We calculated substitution energy and change in volume per atom for 12 silicon-doped crystals that contain arsenic with SevenNet-0, using SevenNet, and put the results in the table below.

| crystal | crystal structure | defect | substitution energy (eV) | change in volume (%) |
|---|---|---|---|---|
| Ga3In3As4P2 | Pm | Si-doped, cell of 24 atoms | 1.11 | 1.072 |
| Al4SbAs2P | P-42m | Si-doped, cell of 64 atoms | 1.50 | 0.400 |
| Al2In3SbAs4 | R3m | Si-doped, cell of 30 atoms | 1.14 | -0.092 |
| InAs | zinc blende | Si-doped, cell of 32 atoms | 0.88 | -0.202 |
| Al5GaSb2As4 | Cm | Si-doped, cell of 24 atoms | 1.12 | -0.256 |
| Li2Mg3As2S | P4/mmm | Si-doped, cell of 32 atoms | 1.59 | -0.321 |
| Al3Ga4As5P2 | R3m | Si-doped, cell of 42 atoms | 0.62 | -0.336 |
| GaIn2SbAs2 | P3m1 | Si-doped, cell of 24 atoms | 0.93 | -0.360 |
| GaAl3As4 | P-3m1 | Si-doped, cell of 32 atoms | 0.85 | -0.365 |
| GaAlAs2 | P4/mmm | Si-doped, cell of 32 atoms | 0.89 | -0.460 |
| SrAl2GaAs | P3m1 | Si-doped, cell of 30 atoms | -0.13 | -0.615 |
| In3Sb2As | Imm2 | Si-doped, +2.25% biaxial strain in the (001) plane, cell of 30 atoms | 0.82 | -1.270 |

The highest substitution energy in the table belongs to Si-doped Li2Mg3As2S, at 1.59 eV, and the lowest to Si-doped SrAl2GaAs, at -0.13 eV. Roughly speaking, crystals with a higher substitution energy tend to have a larger change in volume per atom too. One exception is Si-doped Li2Mg3As2S against Si-doped Ga3In3As4P2: Si-doped Li2Mg3As2S has the higher substitution energy (1.59 eV versus 1.11 eV), but its change in volume per atom is smaller, -0.321 % versus 1.072 %. Si-doped GaAlAs2 and Si-doped Al3Ga4As5P2 don't follow it either: Si-doped GaAlAs2 has the higher substitution energy, 0.89 eV to 0.62 eV for Si-doped Al3Ga4As5P2, but a change in volume per atom of -0.460 %, which is smaller than the -0.336 % of Si-doped Al3Ga4As5P2. If you split off the 7 crystals that contain gallium, their average substitution energy is 0.77 eV, compared with 1.19 eV for the others. With substitution energy at 1.11 eV and 1.12 eV, Si-doped Ga3In3As4P2 and Si-doped Al5GaSb2As4 are practically twins there, but not in change in volume per atom, where they have 1.072 % and -0.256 %.